Calculated volume per atom and density for elemental crystals

Using the unnamed code with r2SCAN, we computed the volume per atom and density of 10 elemental crystals. The table summarizes the results.

```
crystal  structure  volume per atom (Å³)  density (g/cm³)
Be          I4/mmm                   7.8              1.9
Ni           Pm-3m                  12.2              8.0
Ru          P6/mmm                  13.8             12.1
Rh            Fmmm                  14.5             11.8
Ir           Pm-3m                  16.6             19.2
Au          P6/mmm                  17.9             18.3
Ta            R-3m                  21.8             13.8
Lu          P6/mmm                  28.9             10.1
Pb             fcc                  31.1             11.1
K              fcc                  76.3              0.8
```

Comparing volume per atom with density across the table reveals no clear pattern. Density is the mean atomic mass divided by the volume per atom. With mass in u and volume in Å³, multiplying by 1.6605 gives g/cm³. Of all entries, K has the largest volume per atom, at 76.3 Å³, and Be the smallest, at 7.8 Å³.